The table lists the ionisation energy, minimum direct gap and electron affinity of 16 films with (100) faces, calculated with HSE06 in VASP. PBEsol provides the relaxed crystal structures that these calculations start from.

```
crystal            crystal structure                     film  ionisation energy (eV)  minimum direct gap (eV)  electron affinity (eV)
SnPb2TeSe2(100)                 Imm2                    8.7 Å                   4.750                     1.09                     3.7
In3Sb2As(100)                  I-4m2                    6.8 Å                   4.969                     1.19                     4.3
AlInBAs3(100)                   Imm2                    3.8 Å                   4.839                     1.28                     3.6
SnPb4Se5(100)                 I4/mmm                    8.6 Å                   4.738                     1.30                     3.5
MgHg2Te2S(100)                  Imm2                    6.7 Å                   5.531                     1.39                     4.1
Ga3SbAs2(100)                  I-4m2                    8.2 Å                   5.042                     1.40                     3.7
GePbSeS(100)                  Pmn2_1                    8.0 Å                   5.035                     1.42                     3.6
LiSbTe2(100)                 P-42_1m                    7.3 Å                   5.374                     1.45                     4.1
KAgTe(100)                    P4/nmm                   14.2 Å                   4.005                     1.63                     2.4
Ba6Sr5Pb4S15(100)                  –  11 Å, Pb at the surface                   5.099                     1.63                     3.5
Pb3Se2S(100)                    Immm                    8.5 Å                   4.962                     1.78                     3.3
Al3SbAs2(100)                   Imm2                    8.3 Å                   5.659                     1.94                     4.0
Ba2SrS3(100)                       –  11 Å, Ba at the surface                   4.301                     2.68                     1.6
Mg5TeS4(100)                   I-4m2                    8.3 Å                   5.667                     2.75                     2.9
BaIF(100)                     P4/nmm                    9.2 Å                   5.881                     4.58                     1.3
SiO2(100)                   P4_12_12                    7.5 Å                   9.367                     7.43                     1.9
```

As a rule, the minimum direct gap is smaller where the electron affinity is larger. Compare Al3SbAs2(100) with SnPb4Se5(100): the electron affinity is 4.0 eV for Al3SbAs2(100) and 3.5 eV for SnPb4Se5(100), while the minimum direct gap is 1.94 eV and 1.30 eV. So the crystal with the larger electron affinity here has the larger minimum direct gap. The comparison of LiSbTe2(100) with AlInBAs3(100) shows the same kind of departure. With 4.1 eV against 3.6 eV, LiSbTe2(100) has the larger electron affinity, but its minimum direct gap of 1.45 eV is larger than that of AlInBAs3(100), which is 1.28 eV. The smallest minimum direct gap belongs to SnPb2TeSe2(100) (1.09 eV), the largest minimum direct gap to SiO2(100) (7.43 eV).